This table contains band gaps of 10 crystals that contain hafnium, computed at the mBJ level with VASP. All structures had previously been relaxed using PBEsol. The mean atomic mass is derived from the chemical formula rather than from the calculations.

| crystal | mean atomic mass (u) | band gap (eV) |
|---|---|---|
| HfWO5 (Pmma) | 63.19 | 0.74 |
| ZrHfPb2O6 (I4/m) | 78.01 | 3.19 |
| Ba2HfTiO6 (P4mm) | 59.70 | 3.55 |
| ZrHfPb2O6 (P4/mmm) | 78.01 | 3.57 |
| Hf2SiSnO8 (Imm2) | 52.65 | 4.24 |
| HfSnO4 (Cm) | 60.20 | 4.30 |
| HfTiO4 (I4_1/amd) | 48.39 | 4.68 |
| HfSiO4 (P2_1/c) | 45.10 | 4.85 |
| ZrHf3O8 (P1) | 62.89 | 5.18 |
| HfSi3O8 (C222) | 32.56 | 6.33 |

HfSi3O8 shows the largest band gap of the table and HfWO5 the smallest. Where the mean atomic mass is higher, the band gap is usually smaller. Not all crystals follow this pattern. For ZrHf3O8, the mean atomic mass is 62.89 u and thus higher than the 52.65 u of Hf2SiSnO8, while the band gap of ZrHf3O8 (5.18 eV) is larger than that of Hf2SiSnO8 (4.24 eV). Although the mean atomic mass is almost equal for HfWO5 (63.19 u) and ZrHf3O8 (62.89 u), the band gap differs clearly, at 0.74 eV against 5.18 eV. Averaged over the 3 crystals that contain silicon, the band gap is 5.14 eV. The remaining crystals average 3.60 eV.